### Calculated band gap and volume per atom of crystals of space group I4_1md that contain oxygen

The following table holds the band gap and volume per atom of 16 crystals of space group I4_1md that contain oxygen. All values come from calculations with PBEsol in VASP.

| crystal | band gap (eV) | volume per atom (Å³) |
|---|---|---|
| TiTaO4 | 0.00 | 11.1 |
| TiSiO4 | 1.53 | 9.1 |
| NbCrO4 | 0.62 | 10.7 |
| NbNO | 1.04 | 13.0 |
| TaWO4 | 0.00 | 11.4 |
| TaNbO4 | 0.00 | 11.7 |
| TaVO4 | 0.00 | 10.9 |
| HfGeO4 | 1.96 | 11.0 |
| WGeO4 | 0.00 | 10.8 |
| HfSnO4 | 2.23 | 12.3 |
| NbVO4 | 0.00 | 10.8 |
| SnSiO4 | 2.35 | 10.0 |
| MnCr2O4 | 1.07 | 10.3 |
| ScAgSeO | 0.99 | 17.0 |
| LaAgSeO | 0.64 | 19.5 |
| YAgSeO | 0.81 | 18.6 |

Along the series ScAgSeO 0.99 eV, YAgSeO 0.81 eV, LaAgSeO 0.64 eV, where only one element moves down its group, the band gap falls at each step. Comparing the band gap with the volume per atom, we see no consistent pattern.